Below you will find 11 crystals of space group P-3m1. Their formation energy and band gap were calculated with r2SCAN+D3(BJ), and VASP was the program used. Keep in mind that the mean atomic mass needs no calculation of this kind, since the formula already fixes it.

```
crystal      formation energy (eV/atom)  mean atomic mass (u)  band gap (eV)
Zr2TeSe3                        -1.4408                  91.2            0.0
Ta3NbS8                         -1.2474                  74.4            0.0
Bi4P2Se3                        -0.1903                 126.1            0.5
Re2SeS3                         -0.3276                  91.3            0.0
Bi4Sb2Se3                       -0.1845                 146.3            0.6
Bi4As2Se3                       -0.2311                 135.9            0.5
SnTeSe                          -0.1248                 108.4            0.0
PtSn3S8                         -0.5766                  67.3            1.6
BiSe                            -0.3607                 144.0            0.0
Mg2In2Te2O3                     -1.4544                  64.6            0.0
ZrSnSe4                         -1.0099                  87.6            0.6
```

A quick scan shows that the formation energy ranges from -1.4544 eV/atom for Mg2In2Te2O3 up to -0.1248 eV/atom for SnTeSe. As a general pattern, the formation energy tends to be higher where the mean atomic mass is higher. Some crystals may not follow it.

Exceptions do occur, such as Zr2TeSe3 compared with PtSn3S8. With 91.2 u against 67.3 u, Zr2TeSe3 has the higher mean atomic mass, but its formation energy (-1.4408 eV/atom) is lower than that of PtSn3S8 (-0.5766 eV/atom). On average, the formation energy is -0.2417 eV/atom for the 4 crystals that contain bismuth and -0.8831 eV/atom for the remaining ones. No steady trend appears in Bi4P2Se3 -0.1903 eV/atom, Bi4As2Se3 -0.2311 eV/atom, Bi4Sb2Se3 -0.1845 eV/atom. Going down the group for the one element that changes, the formation energy goes up at some steps and down at others. Two crystals, Zr2TeSe3 and Re2SeS3, have nearly equal mean atomic mass (91.2 u, 91.3 u). Their formation energy, on the other hand, is clearly different: -1.4408 eV/atom compared with -0.3276 eV/atom.